### Table of maximum shift of a host atom and outward shift of the neighbours, point defects in crystals that contain silicon

Scope: 10 point defects in crystals that contain silicon. Quantities: maximum shift of a host atom and outward shift of the neighbours. All were calculated with PBE in GPAW.

```json
[
  {"crystal": "Si3Ge7", "crystal structure": "R3m", "defect": "Ge-on-Si antisite (site 3 of 3), cell of 40 atoms", "max. shift of a host atom (Å)": 0.05, "mean outward shift of neighbours (Å)": 0.04},
  {"crystal": "SiGe", "crystal structure": "P-3m1", "defect": "Si-on-Ge antisite, cell of 36 atoms", "max. shift of a host atom (Å)": 0.05, "mean outward shift of neighbours (Å)": -0.04},
  {"crystal": "SiGe3", "crystal structure": "P6_3mc", "defect": "Ge vacancy (next to 1 Ge and 3 Si), cell of 31 atoms", "max. shift of a host atom (Å)": 0.53, "mean outward shift of neighbours (Å)": -0.14},
  {"crystal": "SiGe2", "crystal structure": "P3m1", "defect": "Ge-on-Si antisite (site 1 of 2), cell of 24 atoms", "max. shift of a host atom (Å)": 0.05, "mean outward shift of neighbours (Å)": 0.04},
  {"crystal": "Si3Ge5", "crystal structure": "P-42m", "defect": "Ge vacancy (next to 1 Ge and 3 Si), −1% biaxial strain in the (001) plane, cell of 31 atoms", "max. shift of a host atom (Å)": 0.54, "mean outward shift of neighbours (Å)": -0.36},
  {"crystal": "SiGe2Sn", "crystal structure": "Pmm2", "defect": "Ge vacancy (next to 2 Ge and 2 Sn), cell of 31 atoms", "max. shift of a host atom (Å)": 0.53, "mean outward shift of neighbours (Å)": -0.42},
  {"crystal": "Si2Ge", "crystal structure": "Cm", "defect": "Ge vacancy (next to 2 Ge and 2 Si), cell of 23 atoms", "max. shift of a host atom (Å)": 0.31, "mean outward shift of neighbours (Å)": -0.19},
  {"crystal": "SiC4", "crystal structure": "R3m", "defect": "C vacancy (site 4 of 8), cell of 39 atoms", "max. shift of a host atom (Å)": 0.27, "mean outward shift of neighbours (Å)": 0.21},
  {"crystal": "SiGe7", "crystal structure": "R3m", "defect": "Ge-on-Si antisite, cell of 32 atoms", "max. shift of a host atom (Å)": 0.04, "mean outward shift of neighbours (Å)": 0.04},
  {"crystal": "TiSiC2", "crystal structure": "P3m1", "defect": "C-on-Si antisite (site 2 of 2), cell of 32 atoms", "max. shift of a host atom (Å)": 0.21, "mean outward shift of neighbours (Å)": -0.21}
]
```

Crystals with a larger maximum shift of a host atom mostly have a smaller outward shift of the neighbours. An exception: the C vacancy in SiC4 has a larger maximum shift of a host atom than the Si-on-Ge antisite in SiGe (0.27 Å, 0.05 Å), but a larger outward shift of the neighbours (0.21 Å, -0.04 Å). The outward shift of the neighbours of the C vacancy in SiC4 is the largest in the set (0.21 Å). The outward shift of the neighbours of the Ge vacancy in SiGe2Sn is the smallest (-0.42 Å).